# Lattice parameter a, bulk modulus and Young's modulus for a set of crystals of space group I-4m2 that contain nitrogen

For 13 crystals of space group I-4m2 that contain nitrogen, the lattice parameter a, bulk modulus and Young's modulus were calculated with PBEsol, using the unnamed plane-wave code, and are collected in the table below.

```
crystal     a (Å)  bulk modulus (GPa)  Young's modulus (GPa)
GaIn2As2N   3.951               78.13                  89.06
AlGa2In2N5  3.288              167.02                 208.07
Ga2InN3     3.283              167.69                 211.36
Zr2Mo2CN    4.438              183.94                 210.94
AlGa2N3     3.156              192.64                 275.94
Hf4CN2      4.521              229.25                 291.63
ZrHf2TiN4   4.460              278.37                 424.65
Hf2NbAlN4   4.412              281.68                 427.60
Zr2HfNbN4   4.496              287.64                 409.71
ZrHf2NbN4   4.486              290.19                 412.11
ZrHf2TaN4   4.480              297.86                 414.68
Hf2TiTaN4   4.408              303.05                 431.48
ZrTiNb2N4   4.392              307.22                 408.46
```

With 307.22 GPa, the bulk modulus of ZrTiNb2N4 is the highest in the table. The bulk modulus of GaIn2As2N, 78.13 GPa, is the lowest. Crystals with a higher bulk modulus tend to have a higher Young's modulus as well, though not without exception. Not every pair follows the tendency. ZrTiNb2N4 has the higher bulk modulus (307.22 GPa, compared with 281.68 GPa for Hf2NbAlN4), yet its Young's modulus is lower (408.46 GPa, compared with 427.60 GPa). The 3 crystals that contain indium have a mean bulk modulus of 137.61 GPa. For the others, the mean is 265.18 GPa.